This table brings together 9 crystals of space group Pm and reports their longitudinal speed of sound and mean nearest-neighbour distance, which we compute with SevenNet-0 in SevenNet 0.13.0.

```
crystal,longitudinal speed of sound (km/s),mean nearest-neighbour distance (Å)
Be7HgTe8,3.7,2.4655
CaZn2CdO4,4.7,2.0596
BaSr2PbHF7,4.0,2.4626
Ni3Ag2PdSn2,3.9,2.6765
Zn4Te2SeS,3.6,2.4838
PdPt2RuGe4,3.8,2.5190
Cu3Ag9Sn4,3.2,2.8400
NiPd2PtSi4,4.8,2.4023
BaTiSO2,4.7,2.1582
```

Crystals with a higher longitudinal speed of sound tend to have a smaller mean nearest-neighbour distance. One exception involves Ni3Ag2PdSn2 and Be7HgTe8. Although Ni3Ag2PdSn2 has the higher longitudinal speed of sound, with 3.9 km/s against 3.7 km/s, its mean nearest-neighbour distance of 2.6765 Å is larger than that of Be7HgTe8, 2.4655 Å. Of all entries, NiPd2PtSi4 shows the highest longitudinal speed of sound (4.8 km/s), while Cu3Ag9Sn4 shows the lowest (3.2 km/s).

Calculations like these do not establish that every crystal here can be made. Several exist only on paper.